A survey of density and lattice parameter c in crystals of space group Pm that contain silicon

The table below lists the density and lattice parameter c of 9 crystals of space group Pm that contain silicon, all calculated with HSE06 in the unnamed code.

| crystal | density (g/cm³) | c (Å) |
|---|---|---|
| SiGe4SnN8 | 5.181 | 8.108 |
| Si2Ge3SnN8 | 4.878 | 8.047 |
| Si3Ge2SnN8 | 4.572 | 7.970 |
| Si5SnN8 | 3.907 | 7.846 |
| HfTi2NiSi4 | 6.091 | 6.826 |
| ZrHfTi2Si4 | 6.233 | 6.695 |
| HfTi2MoSi4 | 6.706 | 6.503 |
| HfTi2WSi4 | 7.947 | 6.473 |
| MgMnCu4Si2S8 | 3.541 | 6.462 |

In this set, no crystal exceeds SiGe4SnN8 in lattice parameter c (8.108 Å), and none falls below MgMnCu4Si2S8 (6.462 Å). No clear connection between the density and the lattice parameter c emerges from these data.

A word of caution is in order. Such calculations do not establish that all of these crystals can be made, and some exist only on paper.